For 10 crystals that contain silver, Fermi velocity and density of states near the Fermi level were calculated with r2SCAN+D3(BJ), using VASP. The results are tabulated below. The crystal structures used here had been relaxed with PBEsol. Mean atomic mass follows directly from composition and needs no calculation.

```
crystal   structure  mean atomic mass (u)  mean Fermi velocity (×10⁵ m/s)  DOS within 0.2 eV of the Fermi level (states/eV per atom)
GdAg      CsCl type                132.56                             4.4                                                       1.01
LaAg2        P6/mmm                118.22                             4.4                                                       0.83
AgBi2        I4/mmm                175.28                             9.6                                                       0.50
AlAg           R-3m                 67.43                             9.6                                                       0.31
CuAgAuSn       P3m1                121.77                             9.6                                                       0.37
Li2CdAg       F-43m                 58.54                             9.8                                                       0.34
Ag2AuSn        P3m1                132.85                            11.4                                                       0.29
Mg2Ag        I4/mmm                 52.16                            12.4                                                       0.25
In2Ag        I4/mmm                112.50                            12.9                                                       0.34
ZnAg      CsCl type                 86.62                            14.8                                                       0.23
```

Density of states near the Fermi level ranges from 0.23 states/eV per atom for ZnAg to 1.01 states/eV per atom for GdAg. Fermi velocity and density of states near the Fermi level tend to move in opposite directions: where Fermi velocity is higher, density of states near the Fermi level is usually lower. The tendency does not hold for In2Ag and Ag2AuSn. Despite a higher Fermi velocity (12.9 ×10⁵ m/s against 11.4 ×10⁵ m/s), In2Ag has a higher density of states near the Fermi level, 0.34 states/eV per atom against 0.29 states/eV per atom.